The 15 crystals that contain molybdenum in the table are listed with their formation energy and density of states near the Fermi level. These were obtained from calculations with PBE in VASP. The mean atomic mass comes from the formula alone, not from the calculations.

```
crystal     structure  formation energy (eV/atom)  mean atomic mass (u)  DOS within 0.2 eV of the Fermi level (states/eV per atom)
W3Mo             Cmmm                        0.00                161.87                                                       0.50
IrMo            P-3m1                       −0.07                144.09                                                       0.83
W2Mo3            C2/m                        0.00                131.11                                                       0.57
Ta3ZnMo3Ge         R3                       −0.09                121.09                                                       0.79
GaMo3           Pm-3n                       −0.16                 89.39                                                       0.47
MoAs        NiAs type                       −0.19                 85.44                                                       0.53
NiMo2          I4/mmm                        0.21                 83.53                                                       1.50
CrMo2          I4/mmm                        0.07                 81.30                                                       0.72
Ta2Mo3CN4        P3m1                       −0.58                 71.78                                                       0.43
HfMo3N4          C2/m                       −0.68                 65.30                                                       0.37
NbAlMoC         P-6m2                       −0.38                 56.96                                                       0.44
ZrVMo2Si4        Pmm2                       −0.28                 55.80                                                       0.60
MoO2           rutile                       −1.78                 42.65                                                       0.30
Ti4MoCN4         Imm2                       −1.27                 35.55                                                       0.46
MoSeO6         P4/mmm                       −0.88                 33.86                                                       0.52
```

The formation energy and the density of states near the Fermi level tend to rise together. Compare W3Mo with ZrVMo2Si4: the formation energy is 0.00 eV/atom and −0.28 eV/atom, so W3Mo has the higher formation energy. The density of states near the Fermi level of W3Mo (0.50 states/eV per atom) is nevertheless lower than that of ZrVMo2Si4 (0.60 states/eV per atom). Another counterexample: the formation energy is higher for NbAlMoC (−0.38 eV/atom) than for MoSeO6 (−0.88 eV/atom), whereas the density of states near the Fermi level is lower for NbAlMoC (0.44 states/eV per atom) than for MoSeO6 (0.52 states/eV per atom). The highest density of states near the Fermi level belongs to NiMo2 (1.50 states/eV per atom), the lowest density of states near the Fermi level to MoO2 (0.30 states/eV per atom).